### Electron affinity, mean nearest-neighbour distance, minimum direct gap and surface energy in a set of films with (100) faces

Listed below are 13 films with (100) faces together with their electron affinity, mean nearest-neighbour distance, minimum direct gap and surface energy, as obtained from calculations with r2SCAN in the unnamed code.

| crystal | crystal structure | film | electron affinity (eV) | mean nearest-neighbour distance (Å) | minimum direct gap (eV) | surface energy (J/m²) |
|---|---|---|---|---|---|---|
| Ba2MgAs2(100) | Cmc2_1 | 4.5 Å | 1.187 | 2.80 | 1.3 | 0.595 |
| Ba2HfSe4(100) | I4/mmm | 7.7 Å | 3.230 | 2.78 | 1.4 | 0.490 |
| GaIn4Bi3As2(100) | I-4m2 | 4.6 Å | 4.143 | 2.70 | 0.2 | 0.318 |
| Cd3Hg2SeS4(100) | I-4m2 | 4.2 Å | 3.979 | 2.48 | 1.8 | 0.295 |
| Ga2InAs3(100) | I-4m2 | 4.2 Å | 3.802 | 2.43 | 1.5 | 0.522 |
| Ag3PSe4(100) | Pmn2_1 | 7.8 Å | 3.883 | 2.36 | 1.8 | 0.258 |
| Zn4TeSe2S(100) | I-42m | 8.5 Å | 3.828 | 2.33 | 1.0 | 0.913 |
| Y2ScInN4(100) | I-4m2 | 12.0 Å | 2.166 | 2.28 | 1.6 | 1.058 |
| CdAg2SiS4(100) | I-42m | 13.8 Å | 5.167 | 2.26 | 1.2 | 0.734 |
| Ba2Cu2O3(100) | C2/m | 12.9 Å | 1.379 | 1.98 | 2.2 | 0.553 |
| ZrTiO4(100) | Pmma | 7.8 Å | 4.120 | 1.92 | 3.3 | 0.846 |
| GeO2(100) | rutile | 6.6 Å | 5.746 | 1.84 | 3.2 | 1.183 |
| SiO2(100) | rutile | 10.6 Å | 3.385 | 1.73 | 5.6 | 1.335 |

The largest minimum direct gap in the table belongs to SiO2(100) (5.6 eV), whereas the smallest minimum direct gap is found for GaIn4Bi3As2(100) (0.2 eV). As a rule, though not without exceptions, a larger mean nearest-neighbour distance is accompanied by a smaller minimum direct gap. The trend does not hold for all pairs. The mean nearest-neighbour distance of Cd3Hg2SeS4(100) is larger than that of CdAg2SiS4(100) (2.48 Å against 2.26 Å), but its minimum direct gap is larger (1.8 eV against 1.2 eV). The 4 crystals that contain oxygen have a mean minimum direct gap of 3.6 eV, compared with 1.3 eV for the remaining ones.